### Table of elastic constant C44 and density of states near the Fermi level for crystals with the Heusler structure that contain gold

The table below gives the elastic constant C44 and density of states near the Fermi level of 11 crystals with the Heusler structure that contain gold, calculated with PBEsol in Quantum ESPRESSO.

| crystal | C44 (GPa) | DOS within 0.2 eV of the Fermi level (states/eV per atom) |
|---|---|---|
| LiAlAu2 | 66.4 | 0.2 |
| CuAu2Sn | 15.8 | 0.3 |
| HfAlAu2 | 43.4 | 0.3 |
| HfInAu2 | 62.1 | 0.3 |
| NaAu2Sb | 38.9 | 0.3 |
| ZrInAu2 | 65.2 | 0.3 |
| HfGaAu2 | 35.6 | 0.3 |
| HfZnAu2 | 48.8 | 0.4 |
| ScInAu2 | 60.1 | 0.4 |
| ScAlAu2 | 39.0 | 0.4 |
| MgScAu2 | 55.6 | 0.5 |

The values of elastic constant C44 span the interval between CuAu2Sn, with 15.8 GPa, and LiAlAu2, with 66.4 GPa. Judged from this table, elastic constant C44 and density of states near the Fermi level are not related in any obvious manner.